Calculated shear modulus, formation energy and bulk modulus across crystals that contain titanium

The table lists 8 crystals that contain titanium. For each one it gives the shear modulus, formation energy and bulk modulus. All values were calculated with PBEsol in VASP 6.6.1.

```
crystal,structure,shear modulus (GPa),formation energy (eV/atom),bulk modulus (GPa)
TiAl3,Pmm2,67.3,-0.25,104
Ti2CuAu,P4mm,70.2,-0.32,155
TiAl2B6,R-3m,147.1,-0.36,214
Ti4Pt4SnPb3,P-43m,49.6,-0.60,140
Ti2TaSi2,P4/mbm,120.9,-0.82,177
TiSiN2,R-3m,249.2,-1.17,288
TiMoN2O2,C2/m,66.5,-1.62,185
TiSi2GeO8,P-1,155.1,-2.60,258
```

TiAl3 has the highest formation energy in the table, at -0.25 eV/atom. TiSi2GeO8 has the lowest, at -2.60 eV/atom. The formation energy and the bulk modulus tend to move in opposite directions. Where the formation energy is higher, the bulk modulus is usually lower. The tendency does not hold for TiAl2B6 and Ti2TaSi2. With -0.36 eV/atom against -0.82 eV/atom, TiAl2B6 has the higher formation energy, but with 214 GPa against 177 GPa, its bulk modulus is higher.